# Crystals with the rock-salt structure: shortest interatomic distance and band gap

The table below covers 9 crystals with the rock-salt structure. The shortest interatomic distance and band gap in it were calculated with PBE, using the unnamed plane-wave code.

```
crystal  shortest distance (Å)  band gap (eV)
MnO                      2.219           0.00
CrGe                     2.508           0.00
CoO                      2.123           0.00
GaAs                     2.697           0.00
ZrSi                     2.698           0.00
PbSe                     3.109           0.43
PbTe                     3.285           0.83
SrO                      2.597           3.33
RbBr                     3.509           4.19
```

So shortest interatomic distance and band gap tend to rise together, and a larger shortest interatomic distance generally means a larger band gap. If you compare ZrSi with SrO, it goes against the trend. ZrSi has the larger shortest interatomic distance (2.698 Å against 2.597 Å), and still its band gap (0.00 eV) is smaller than that of SrO (3.33 eV). For the shortest interatomic distance, the 3 crystals that contain oxygen give a mean of 2.313 Å, and all the others a mean of 2.968 Å. Among these crystals, RbBr has the largest shortest interatomic distance, 3.509 Å, while CoO has the smallest, 2.123 Å.